### Density and formation energy for crystals of space group P-3m1

Here we look at 10 crystals of space group P-3m1. For each one, the table gives the density and formation energy, calculated with LDA using Quantum ESPRESSO.

```
crystal   density (g/cm³)  formation energy (eV/atom)
Si3C                2.502                        0.89
IrRu               18.062                       -0.02
Hf2AlRu3           12.644                       -0.78
Al3CoIr2           11.623                       -0.84
AlCo2Pb2           10.224                        0.10
Sn3TeSe2            6.568                       -0.38
RuMo               11.571                        0.12
Cd3TeSe2            7.524                       -0.37
Sc5InN6             5.292                       -1.95
InAg2Au            12.574                        0.02
```

For this set of crystals, there is no clear link between the density and the formation energy.